Calculated density and minimum optical phonon frequency for crystals of space group P-4m2

Below are 9 crystals of space group P-4m2, each with its density and minimum optical phonon frequency as calculated with rev-vdW-DF2 in CP2K 2026.2.

```
crystal      density (g/cm³)  min. optical phonon at Γ (cm⁻¹)
ZnCdTe2                  5.5                              -61
ZnCdSe2                  5.3                              -63
InAlSb2                  4.8                               47
Cd2SeS                   5.0                               43
CdZnS2                   4.4                              -55
Zn2TeS                   4.9                             -109
Al2Ga2SbAs3              4.4                             -152
SiGe3                    4.4                               82
In2AsP                   5.0                               54
```

The minimum optical phonon frequency ranges from -152 cm⁻¹ for Al2Ga2SbAs3 up to 82 cm⁻¹ for SiGe3. Between the density and the minimum optical phonon frequency there is no clear pattern here. If we group by whether the crystals contain zinc, the 4 that do average -72 cm⁻¹ in minimum optical phonon frequency, and the others 15 cm⁻¹. A word on the phonon table. Negative values mark imaginary frequencies, and a structure with an imaginary frequency is not stable in this form.